# Table of minimum optical phonon frequency and elastic constant C12 for crystals of space group I-4

The following table contains calculated minimum optical phonon frequency and elastic constant C12 for 9 crystals of space group I-4. The calculations were done with MACE-MPA-0+D3(BJ) in MACE.

\begin{tabular}{lrr}
\hline
crystal & min. optical phonon at Γ (cm⁻¹) & C12 (GPa) \\
\hline
Zr2TiSiO8 & 118.93 & 203.52 \\
CaCu2GeTe4 & 21.69 & 40.34 \\
Ba2SiGeN4 & 95.38 & 67.60 \\
CdCu2GeTe4 & 42.94 & 41.76 \\
KLaAu4O8 & 91.03 & 59.26 \\
Ca2SiGeN4 & 145.68 & 66.30 \\
Sr2SiGeN4 & 129.48 & 76.15 \\
LuTaSi2O8 & 137.35 & 176.01 \\
Mg2SiGeN4 & 255.20 & 112.55 \\
\hline
\end{tabular}

Crystals with a higher elastic constant C12 tend to have a higher minimum optical phonon frequency as well, although the trend is not without exceptions. For Zr2TiSiO8 and Ca2SiGeN4, the trend is reversed: Zr2TiSiO8 has the higher elastic constant C12 of the two (203.52 GPa and 66.30 GPa), but the minimum optical phonon frequency of Zr2TiSiO8 (118.93 cm⁻¹) is lower than that of Ca2SiGeN4 (145.68 cm⁻¹). I find a mean minimum optical phonon frequency of 147.00 cm⁻¹ for the 6 crystals that contain silicon, and 51.89 cm⁻¹ for the rest.